**Table of volume per atom and band gap for crystals of space group Cm**

This table holds the volume per atom and band gap that I calculated for 13 crystals of space group Cm. The calculations were done with PBE+D3(BJ) in VASP.

<table>
<tr><th>crystal</th><th>volume per atom (Å³)</th><th>band gap (eV)</th></tr>
<tr><td>Al3Ga2InSe4S2</td><td>24.279</td><td>1.25</td></tr>
<tr><td>PtSn2Se5S</td><td>23.771</td><td>0.60</td></tr>
<tr><td>Zr2Hf2Se3S5</td><td>22.758</td><td>0.42</td></tr>
<tr><td>Hf2Se3S</td><td>23.597</td><td>0.38</td></tr>
<tr><td>ZrHf2TeSeS4</td><td>23.850</td><td>0.34</td></tr>
<tr><td>HfSn3S8</td><td>22.506</td><td>0.21</td></tr>
<tr><td>Bi3Sb3Te6SeS2</td><td>30.012</td><td>0.16</td></tr>
<tr><td>GaCuIBr3</td><td>26.702</td><td>0.15</td></tr>
<tr><td>AlInTe3</td><td>29.014</td><td>0.00</td></tr>
<tr><td>Y2BBr2N</td><td>21.521</td><td>0.00</td></tr>
<tr><td>InB3P2N2</td><td>12.923</td><td>0.00</td></tr>
<tr><td>VGaAs2I2</td><td>25.551</td><td>0.00</td></tr>
<tr><td>NbWSn2S8</td><td>20.510</td><td>0.00</td></tr>
</table>

Comparing the volume per atom with the band gap, I find no consistent pattern. A pair with similar volume per atom but distinct band gap is Al3Ga2InSe4S2 (24.279 Å³, 1.25 eV) and ZrHf2TeSeS4 (23.850 Å³, 0.34 eV).